The table lists the minimum direct gap and ionisation energy of 9 films with (010) faces that contain oxygen, calculated with LDA in GPAW. Before these calculations, the structures were relaxed with PBE.

\begin{tabular}{lrrrr}
\hline
crystal & crystal structure & film & minimum direct gap (eV) & ionisation energy (eV) \\
\hline
Pb2O3(010) & P2\_1/c & 11.5 Å & 0.8 & 5.264 \\
Li2AlGaO4(010) & C2/m & 7.2 Å & 2.5 & 6.144 \\
Si2N2O(010) & Cmc2\_1 & 5.5 Å & 2.8 & 6.431 \\
Ge2N2O(010) & Cmc2\_1 & 11.7 Å & 1.7 & 6.939 \\
SnSiO4(010) & Cmmm & 9.8 Å & 1.1 & 7.215 \\
Zr2SO3(010) & – & 10 Å, S at the surface & 2.1 & 7.220 \\
ZrO2(010) & – & 10 Å, O at the surface & 3.1 & 7.438 \\
HfO2(010) & Pca2\_1 & 10.1 Å & 3.4 & 7.475 \\
GeSnO4(010) & Cmmm & 13.3 Å & 0.8 & 7.778 \\
\hline
\end{tabular}

No clear relation between the ionisation energy and the minimum direct gap appeared in this table.